## Calculated band gap, effective electron mass and density of crystals that contain oxygen

This table holds calculated values of the band gap, effective electron mass and density for 11 crystals that contain oxygen, obtained with PBE in VASP. The calculations do not establish that all of these crystals can be made. Several of them exist only in theory.

| crystal | structure | band gap (eV) | electron mass (mₑ) | density (g/cm³) |
|---|---|---|---|---|
| SrCaC2O6 | Pmc2_1 | 4.801 | 1.11 | 3.212 |
| YMg2PO6 | Cc | 3.650 | 0.45 | 3.781 |
| GePbB2O6 | R-3 | 3.577 | 0.56 | 5.772 |
| LaScAs2O8 | I-4m2 | 3.326 | 0.56 | 4.627 |
| RbLuO2 | R-3m | 3.323 | 0.36 | 7.223 |
| CdSi2GeO7 | C2 | 2.855 | 0.36 | 4.735 |
| ZrHf2Pb3O9 | P-3m1 | 2.399 | 0.28 | 9.299 |
| Zr2HfTiO8 | P-4m2 | 2.291 | 1.29 | 6.674 |
| NbPb2AsO6 | Amm2 | 1.727 | 0.54 | 6.921 |
| Li5AsO | F-43m | 0.358 | 0.07 | 1.915 |
| LaYCr2O6 | P4/mmm | 0.317 | 0.61 | 6.180 |

The effective electron mass ranges from 0.07 mₑ for Li5AsO to 1.29 mₑ for Zr2HfTiO8. Comparing the band gap with the effective electron mass, we see no consistent pattern in this table.